# Crystals that contain copper compared by degree of spin polarisation near the Fermi level, Fermi velocity and maximum atomic spin moment

This table gives calculated values of the degree of spin polarisation near the Fermi level, Fermi velocity and maximum atomic spin moment for 11 crystals that contain copper, obtained with PBE in Quantum ESPRESSO 7.5. The mean atomic masses are determined by the formulas, not by the calculations.

| crystal | mean atomic mass (u) | degree of spin polarisation (%) | mean Fermi velocity (×10⁵ m/s) | max. spin moment of an atom (μB) |
|---|---|---|---|---|
| MnCoCuPb (F-43m) | 96.15 | 44.27 | 3.45 | 3.565 |
| NiCu2Ru (Cm) | 71.71 | 26.08 | 2.12 | 0.316 |
| Co2CuRu (Cm) | 70.62 | 34.52 | 2.50 | 1.781 |
| CoCu2 (I4/mmm) | 62.01 | 63.28 | 3.58 | 1.729 |
| NiCu (C2/m) | 61.12 | 48.97 | 2.38 | 0.260 |
| Ni2Cu (I4/mmm) | 60.31 | 72.21 | 2.22 | 0.519 |
| Ni2Cu (CdI2 type) | 60.31 | 71.59 | 2.46 | 0.528 |
| MnCu (R-3m) | 59.24 | 31.80 | 3.27 | 2.577 |
| Fe2CoCu (Pmmm) | 58.54 | 62.62 | 3.00 | 2.644 |
| Fe2NiCu (P4/mmm) | 58.48 | 57.07 | 3.84 | 2.695 |
| CoCuC2 (Amm2) | 36.63 | 25.85 | 2.12 | 1.009 |

As a rule, a larger maximum atomic spin moment goes with a higher Fermi velocity, though not in every case. Compare Fe2CoCu (maximum atomic spin moment 2.644 μB, Fermi velocity 3.00 ×10⁵ m/s) with CoCu2 (maximum atomic spin moment 1.729 μB, Fermi velocity 3.58 ×10⁵ m/s). The maximum atomic spin moment is larger for Fe2CoCu, but the Fermi velocity is lower, contrary to the tendency. A further case is given by CoCuC2, whose maximum atomic spin moment is 1.009 μB and thus larger than that of NiCu (0.260 μB). Its Fermi velocity, however, is lower: 2.12 ×10⁵ m/s for CoCuC2 against 2.38 ×10⁵ m/s for NiCu. Fe2CoCu and Fe2NiCu have nearly the same maximum atomic spin moment (2.644 μB and 2.695 μB) but clearly different Fermi velocities (3.00 ×10⁵ m/s and 3.84 ×10⁵ m/s).